Survey of maximum atomic spin moment and band gap across crystals that contain scandium

This section reports calculated maximum atomic spin moment and band gap for 6 crystals that contain scandium. All values come from LAK calculations carried out in VASP. Prior to these calculations, all structures had been relaxed using PBE.

```
crystal     structure  max. spin moment of an atom (μB)  band gap (eV)
ScFeBiO        P4/nmm                             2.986          0.000
GdScO3           Pnma                             6.707          4.772
ScFeBi2O6          R3                             4.131          2.150
Sc2MnS4Cl2     I4/mmm                             3.714          0.000
Sc2RuBiO6          R3                             0.817          0.000
Sc2VS4Cl2      I4/mmm                             1.156          0.652
```

The largest maximum atomic spin moment in the table belongs to GdScO3 (6.707 μB). The smallest maximum atomic spin moment belongs to Sc2RuBiO6 (0.817 μB). As a rule, though not without exceptions, the crystals with a larger band gap are also those with a larger maximum atomic spin moment. Sc2VS4Cl2 and Sc2MnS4Cl2 illustrate an exception: the band gap of Sc2VS4Cl2 (0.652 eV) is larger than that of Sc2MnS4Cl2 (0.000 eV), but the maximum atomic spin moment of Sc2VS4Cl2 (1.156 μB) is smaller than that of Sc2MnS4Cl2 (3.714 μB).